Point defects in crystals that contain silver compared by substitution energy, change in volume per atom and distance to the site's neighbours

Each row is one of 11 point defects in crystals that contain silver, with its calculated substitution energy, change in volume per atom and distance to the site's neighbours. The method was PBEsol, and the program was VASP 6.6.1.

```
crystal	crystal structure	defect	substitution energy (eV)	change in volume (%)	mean distance to neighbours (Å)
CsAgBr2	Cmcm	S-doped, cell of 32 atoms	1.52	-1.2	2.462
In4CuAg	I422	Li-doped, cell of 24 atoms	-0.41	-0.7	2.796
Ti2Ag	I4/mmm	Pt-doped, cell of 27 atoms	-1.61	-0.7	2.860
Ag	fcc	Mn-doped, cell of 27 atoms	0.74	-0.4	2.844
Mg2GaAgS4	Pmn2_1	Au-doped, cell of 32 atoms	0.60	-0.2	2.508
TiAg	P4/nmm	Au-doped, cell of 32 atoms	-0.63	0.0	2.881
AlAg	Pm	Ga-doped, cell of 32 atoms	0.09	0.1	2.848
Ag2CO3	P2_1/m	Si-doped, cell of 36 atoms	-3.01	1.3	1.620
Ag2BrCl	R-3m	Hg-doped, cell of 28 atoms	0.50	1.7	2.995
CuAg	R-3m	Cd-doped, cell of 32 atoms	-0.37	1.7	2.811
AlAgS2	I-42d	Pb-doped, cell of 32 atoms	2.96	3.2	2.652
```

The substitution energy ranges from −3.01 eV for Si-doped Ag2CO3 to 2.96 eV for Pb-doped AlAgS2. Here the substitution energy of a crystal does not help to predict its distance to the site's neighbours.